The following table gives calculated values of the maximum shift of a host atom, density of states near the Fermi level and outward shift of the neighbours for 17 point defects in crystals that contain selenium. All calculations were carried out with PBE+D3(BJ) in the unnamed plane-wave code.

```
crystal     crystal structure                                                                        defect  max. shift of a host atom (Å)  DOS within 0.4 eV of the Fermi level (states/eV per atom)  mean outward shift of neighbours (Å)
NbMoSe2S2                P3m1                                    S vacancy (next to 3 Mo), cell of 23 atoms                            0.1                                                       0.47                                −0.012
TaMoSe2S2               P-6m2                                                  Ta vacancy, cell of 23 atoms                            0.1                                                       0.40                                 0.042
NbWSeS3                  P3m1                                                  Se vacancy, cell of 23 atoms                            0.3                                                       0.27                                 0.118
Nb2W2Se3S5               P3m1                              S-on-Se antisite (site 2 of 3), cell of 48 atoms                            0.0                                                       0.37                                −0.035
NbWSe4                  P-6m2  Se-on-W antisite, −2.4% biaxial strain in the (0001) plane, cell of 24 atoms                            0.2                                                       0.58                                 0.098
ZrHfTe2Se2               P3m1                                                  Hf vacancy, cell of 23 atoms                            0.4                                                       0.34                                 0.063
Hf2Te2SeS                  Cm                                                  Se vacancy, cell of 35 atoms                            0.3                                                       0.27                                 0.338
NbSeS                  P6_3mc                                            Se-on-S antisite, cell of 24 atoms                            0.1                                                       0.67                                 0.070
Ta2PdSe3S3                 Cm                           Ta vacancy (next to 3 S and 4 Se), cell of 26 atoms                            0.6                                                       0.26                                 0.084
ScVSe2S2                 P3m1                             S-on-Se antisite (next to 3 Sc), cell of 24 atoms                            0.0                                                       0.52                                −0.035
VSnSe4                   P2/m                                            Sn-on-V antisite, cell of 24 atoms                            0.3                                                       0.52                                 0.189
GeSeS                    P2/m                                                   S vacancy, cell of 23 atoms                            0.3                                                       0.23                                 0.264
Nb2Se3S                  P3m1                                   Nb vacancy (next to 6 Se), cell of 23 atoms                            0.1                                                       0.59                                −0.024
VWSe2S2                  P3m1                                            Se-on-W antisite, cell of 24 atoms                            0.2                                                       0.47                                 0.089
TaMo3Se2S6               Imm2                                                  Se vacancy, cell of 23 atoms                            0.0                                                       0.30                                −0.037
TaPt3Se6S2                 Pm                                    S vacancy (next to 3 Pt), cell of 35 atoms                            0.1                                                       0.33                                −0.008
Hf2TeSe2S                P3m1                                           Se-on-Te antisite, cell of 24 atoms                            0.0                                                       0.16                                −0.041
```

The values of the density of states near the Fermi level spanned the range between the Se-on-Te antisite in Hf2TeSe2S, with 0.16 states/eV per atom, and the Se-on-S antisite in NbSeS, with 0.67 states/eV per atom. The maximum shift of a host atom and the density of states near the Fermi level did not show any clear connection here.